### Comparing point defects in crystals that contain zinc by change in volume per atom and distance to the site's neighbours

The table below lists the change in volume per atom and distance to the site's neighbours of 9 point defects in crystals that contain zinc, all calculated with PET-OMat-S in UPET 0.3.1.

| crystal | crystal structure | defect | change in volume (%) | mean distance to neighbours (Å) |
|---|---|---|---|---|
| Mg2ZnSe2S | Cmc2_1 | Te-doped, cell of 48 atoms | 1.01 | 2.7341 |
| ZnIn2Se4 | I-4 | 25% Cd, +0.75% biaxial strain in the (001) plane | -0.82 | 2.6598 |
| ZnIn4CdS8 | I-4m2 | Hf-doped, cell of 28 atoms | -0.22 | 2.5702 |
| ZnGeP2 | I-42d | 10% Au | 0.51 | 2.4179 |
| MgZnO2 | R-3m | Cu-doped, −1.6% biaxial strain in the (0001) plane, cell of 28 atoms | 0.23 | 2.1326 |
| Zn2CdO3 | Cm | 12.5% Mn | 1.08 | 2.0752 |
| ZnCdO2 | P3m1 | Sn-doped, cell of 32 atoms | -0.08 | 2.0589 |
| MgZn3O4 | P-4m2 | N-doped, cell of 32 atoms | 0.00 | 1.9531 |
| MgZn5O6 | P3m1 | Al-doped, cell of 36 atoms | -0.15 | 1.8176 |

Te-doped Mg2ZnSe2S has the largest distance to the site's neighbours in the table, at 2.7341 Å, and Al-doped MgZn5O6 the smallest, at 1.8176 Å. In this set, the change in volume per atom does not follow the distance to the site's neighbours in any obvious way.

Split the table in two. The 5 crystals that contain oxygen average 2.0075 Å in distance to the site's neighbours, the others 2.5955 Å. The distance to the site's neighbours barely differs between Zn2CdO3 with 12.5% Mn (2.0752 Å) and Sn-doped ZnCdO2 (2.0589 Å), but the change in volume per atom clearly does, at 1.08 % and -0.08 %.